## Films with (110) faces compared by work function and surface energy

None of the numbers in this table were measured. They are the work function and surface energy of 10 films with (110) faces, computed with PBEsol in the unnamed code.

```
crystal	crystal structure	film	work function (eV)	surface energy (J/m²)
NiSi(110)	Pnma	8.4 Å	4.68	2.3
Ni(110)	fcc	9.8 Å	4.60	2.7
SrAg2(110)	Imma	8.0 Å	3.28	0.9
TiSiGe(110)	Fdd2	10.6 Å	4.31	1.8
SrCu2N2(110)	P2/m	12.5 Å	2.96	0.0
VRh8(110)	I4/mmm	11.3 Å	4.99	2.7
Na3Bi(110)	Fm-3m	8.1 Å	3.57	0.4
TiWSi2Ge2(110)	F222	8.2 Å	4.29	2.1
NiSi2(110)	fluorite	3.8 Å	4.61	1.5
Ta2V3CN4(110)	I4/mmm	4.2 Å	3.48	1.3
```

There is a general tendency in the table for a larger work function to go along with a higher surface energy. Compare NiSi2(110) and TiWSi2Ge2(110): the work function is larger for NiSi2(110) (4.61 eV, against 4.29 eV), while the surface energy is lower (1.5 J/m², against 2.1 J/m²).